Results for point defects in crystals that contain nitrogen: maximum gap near the Fermi level and distance to the site's neighbours

This table collects our PBEsol results for the maximum gap near the Fermi level and distance to the site's neighbours of 9 point defects in crystals that contain nitrogen. We run all calculations in VASP.

```
crystal    crystal structure                      defect  max. gap near the Fermi level (eV)  mean distance to neighbours (Å)
BN                  wurtzite  Se-doped, cell of 36 atoms                                3.87                             1.88
Ga5InN6                   R3                      20% Zn                                1.17                             1.99
ZrBrN                      –              12.5% S, sheet                                1.54                             2.84
ScGaN2                  R-3m                    14.3% Ca                                1.54                             2.32
Sc3InN4               I4/mmm  Ti-doped, cell of 32 atoms                                0.45                             2.15
GaAlN2                Pmn2_1   P-doped, cell of 32 atoms                                2.46                             2.23
Y2Sc5InN8               C222                      20% Ti                                0.25                             2.19
Sc3GaN4                 Pmmm                     12.5% O                                0.76                             2.25
ScAlN2                  C2/m  Ge-doped, cell of 32 atoms                                0.20                             2.40
```

No clear tendency connects maximum gap near the Fermi level and distance to the site's neighbours in the table.